This table gives the elastic constant C11 and transverse speed of sound of 14 crystals of space group Fm-3m. The values are results of calculations with PBEsol in VASP 6.6.1. One column differs in kind. The mean atomic mass follows from the formula and is not a calculated result.

```
crystal,mean atomic mass (u),C11 (GPa),transverse speed of sound (km/s)
Rh7W,113.0,484,3.600
Rb2TaNbO6,54.1,412,4.292
Ca2HfGeO6,42.7,356,3.791
Sr2VAlO6,34.9,312,4.722
Cr3Si,46.0,302,3.703
Ni7Cu,59.3,291,3.203
Sr2ZnTeO6,46.4,222,3.421
Cu7W,78.6,220,2.349
K2GaAgF6,37.0,92,1.783
Rb2NaYCl6,49.6,46,1.957
K2NiF6,27.9,39,1.954
Cs2PdF6,54.0,27,1.256
Cs2GeF6,50.3,27,1.264
K2SnCl6,45.5,22,1.640
```

Crystals with a higher elastic constant C11 tend to have a higher transverse speed of sound as well. The rule is not strict. Not every pair follows this. Rh7W has an elastic constant C11 of 484 GPa, and Sr2VAlO6 one of 312 GPa. The transverse speed of sound of Rh7W is lower, however, at 3.600 km/s compared with 4.722 km/s. The mean transverse speed of sound is 4.056 km/s among the 4 crystals that contain oxygen. It is 2.271 km/s among all other entries.